## Point defects in crystals that contain manganese and their calculated change in volume per atom and density of states near the Fermi level

For 16 point defects in crystals that contain manganese, I calculated the change in volume per atom and density of states near the Fermi level with PBEsol, using the unnamed code. The values are collected below.

```
crystal       crystal structure                                                             defect  change in volume (%)  DOS within 0.4 eV of the Fermi level (states/eV per atom)
MnGaCu2Te4                  I-4                                         Ge-doped, cell of 32 atoms                 0.382                                                       0.30
MnNi3O4                    P2/m                                         Fe-doped, cell of 32 atoms                −0.278                                                       0.38
MnAl2FeRh4               P4/mmm                                         Mg-doped, cell of 32 atoms                 0.246                                                       0.48
Mn3Al10                P6_3/mmc                                         Fe-doped, cell of 26 atoms                −0.193                                                       0.51
LaMnSi2                    Cmcm  Ba-doped, −1% biaxial strain in the (010) plane, cell of 32 atoms                 0.922                                                       0.51
Mn2CrTe3                   C2/m                                         Bi-doped, cell of 24 atoms                 7.819                                                       0.52
MnRhSb             half-Heusler                                         In-doped, cell of 24 atoms                 0.615                                                       0.68
MnCoP                      Pnma                                                              25% B                −4.557                                                       0.69
MnFeNi3Pd3                 Pmmm                                                           8.33% Li                −0.700                                                       0.72
Mn2CoIrGe2                P-6m2                                         Ru-doped, cell of 36 atoms                −0.483                                                       0.72
Mn4Si3Ge                     R3                                                           8.33% As                 0.634                                                       0.79
MnFeNi4Pd2                   Pm                                                           12.5% Pt                 0.172                                                       0.83
MnFe2Ni5Pd4                Pmm2                                                             20% Co                −0.021                                                       0.83
Mn2Ge                  P6_3/mmc                                                           16.7% As                −0.639                                                       0.97
Mn2Fe2CoNi11               Pmmm                                         Cu-doped, cell of 32 atoms                −0.143                                                       1.05
MnZnNi6                  P4/mmm                                         Al-doped, cell of 32 atoms                 0.027                                                       1.15
```

MnCoP with 25% B shows the smallest change in volume per atom (−4.557 %), and Bi-doped Mn2CrTe3 the largest (7.819 %). In this set of crystals, the change in volume per atom and the density of states near the Fermi level do not appear to be related in any clear way. Of the crystals listed, 3 contain cobalt. Their mean change in volume per atom is −1.728 %, while the others have a mean of 0.691 %.